Calculated values: formation energy and volume per atom of crystals that contain magnesium

The table lists the formation energy and volume per atom of 9 crystals that contain magnesium, calculated with SevenNet-l3i5+D3(BJ) in SevenNet.

```
crystal         structure  formation energy (eV/atom)  volume per atom (Å³)
Mg3CdF8              Pmmm                     −3.2258                12.349
LaMgAlO4             Aem2                     −2.9665                12.946
BaMgTi2O6             R3m                     −2.9186                12.551
MgSiO3               C2/c                     −2.8771                10.843
MgZn4O5               R3m                     −1.6941                12.090
MgCdS2              I-42d                     −1.0855                23.608
Mg3Zn2CdSe3S3        P31m                     −1.0453                23.491
Mg3Zn3Hg4Te6S4         Pm                     −0.4609                28.422
MgB2I8              P-3m1                     −0.4414                38.698
```

Of all entries, the largest volume per atom belongs to MgB2I8 (38.698 Å³) and the smallest volume per atom to MgSiO3 (10.843 Å³). A larger volume per atom tends to go with a higher formation energy, although not in every case. Take LaMgAlO4 and MgZn4O5. The volume per atom of LaMgAlO4 is larger, 12.946 Å³ against 12.090 Å³, but its formation energy, −2.9665 eV/atom, is lower than that of MgZn4O5, −1.6941 eV/atom. Of the entries, 4 contain oxygen. Their volume per atom averages 12.107 Å³, against 25.314 Å³ for the others.